**Gap between filled and empty levels and substitution energy of aluminium-doped crystals that contain oxygen**

Below are 8 aluminium-doped crystals that contain oxygen with their gap between filled and empty levels and substitution energy, calculated with r2SCAN using VASP 6.6.1.

```
crystal,crystal structure,defect,gap between filled and empty levels (eV),substitution energy (eV)
YGaO3,Pnma,"Al-doped, cell of 40 atoms",5.01,-3.2
GaBiTeO6,P312,"Al-doped, cell of 54 atoms",2.85,-3.2
GaInO3,P6_3/mmc,"Al-doped, cell of 40 atoms",2.30,-2.9
BaGeB2O6,R-3,"Al-doped, cell of 70 atoms",0.14,-1.9
Mg2SiSnO6,R3,"Al-doped, cell of 40 atoms",0.00,1.7
Mg2ZnO3,P-3m1,"Al-doped, cell of 24 atoms",0.00,-0.4
BaSi6N8O,Imm2,"Al-doped, cell of 32 atoms",0.00,1.6
Mg4SiSnO8,F-43m,"Al-doped, cell of 28 atoms",0.00,1.4
```

Averaged over the 3 crystals that contain gallium, the gap between filled and empty levels is 3.39 eV. For the others it is 0.03 eV. The substitution energy mostly goes down as the gap between filled and empty levels goes up.

The defects are neutral. Their energies are for atoms exchanged with the pure elements.